**Table of electron affinity and ionisation energy for films with (100) faces**

Below are the electron affinity and ionisation energy of 10 films with (100) faces. They were calculated with PBE. The program was CP2K. Before these calculations, the structures were relaxed with another method. That method was PBEsol.

```
crystal           crystal structure    film  electron affinity (eV)  ionisation energy (eV)
CaSb2(100)                     Cmcm   4.6 Å                   3.821                    3.92
AlGa2In2As5(100)               Imm2   6.2 Å                   4.652                    4.76
Mg3Zn2O5(100)                  C2/m   8.7 Å                   4.117                    4.16
Ga2InAs2P(100)                I-4m2   6.1 Å                   4.815                    4.91
ZrHfO4(100)                    Pmmn   8.9 Å                   2.117                    5.25
Al3Ga2Sb5(100)                   C2  19.4 Å                   4.014                    4.57
Pb5TeSe4(100)                  C2/m  12.6 Å                   3.826                    4.51
AlGa4As5(100)                   I-4  13.5 Å                   3.510                    4.51
Sc5AlN6(100)                   C2/m  13.2 Å                   3.269                    3.34
GaInTe5(100)                    I-4  11.9 Å                   3.845                    4.81
```

Sorting these crystals by electron affinity gives no clear pattern in the ionisation energy. The largest electron affinity belongs to Ga2InAs2P(100). The smallest electron affinity belongs to ZrHfO4(100).